**Results: defect formation energy, maximum shift of a host atom and outward shift of the neighbours for nitrogen vacancies**

I ran SevenNet-0 calculations in SevenNet for 9 nitrogen vacancies and collected their defect formation energy, maximum shift of a host atom and outward shift of the neighbours in the table below.

| crystal | crystal structure | defect | defect formation energy (eV) | max. shift of a host atom (Å) | mean outward shift of neighbours (Å) |
|---|---|---|---|---|---|
| Cu2NF | P-4m2 | N vacancy, cell of 31 atoms | -1.9 | 0.28 | -0.28 |
| GaN | wurtzite | N vacancy, cell of 35 atoms | 3.4 | 0.17 | -0.15 |
| Ge3N4 | I-43d | N vacancy, cell of 27 atoms | 1.7 | 0.18 | -0.14 |
| Ga2In2AsN3 | Pm | N vacancy (site 3 of 3), cell of 31 atoms | 0.8 | 0.41 | -0.09 |
| WMo3N4 | P-3m1 | N vacancy (next to 3 Mo and 3 W), cell of 31 atoms | 1.2 | 0.07 | 0.01 |
| ScInN2 | R-3m | N vacancy (next to 6 Sc), cell of 31 atoms | 4.2 | 0.06 | 0.06 |
| Y2ScAlN4 | R3m | N vacancy (next to 6 Y), cell of 31 atoms | 4.2 | 0.08 | 0.07 |
| Sc3InN4 | R-3m | N vacancy (next to 6 Sc), cell of 31 atoms | 3.9 | 0.09 | 0.08 |
| Si2GeSn3N8 | Pm | N vacancy (site 4 of 8), cell of 27 atoms | 1.0 | 0.97 | 0.96 |

The maximum shift of a host atom ranges from 0.06 Å for the N vacancy in ScInN2 to 0.97 Å for the N vacancy in Si2GeSn3N8. Sorting by maximum shift of a host atom roughly reverses the order by defect formation energy, since larger maximum shifts of a host atom tend to come with lower defect formation energies.

One pair that does not fit is the N vacancy in GaN (maximum shift of a host atom 0.17 Å, defect formation energy 3.4 eV) and the N vacancy in WMo3N4 (maximum shift of a host atom 0.07 Å, defect formation energy 1.2 eV). The maximum shift of a host atom of the N vacancy in GaN is larger, and still its defect formation energy is higher. The N vacancy in Si2GeSn3N8 and the N vacancy in Cu2NF also go against the trend: the N vacancy in Si2GeSn3N8 has the larger maximum shift of a host atom (0.97 Å against 0.28 Å), yet its defect formation energy is higher, 1.0 eV against -1.9 eV for the N vacancy in Cu2NF. Mean maximum shift of a host atom: 0.08 Å for the 3 crystals that contain scandium, 0.35 Å for the others.

The defects are neutral, and their energies are for atoms exchanged with the pure elements.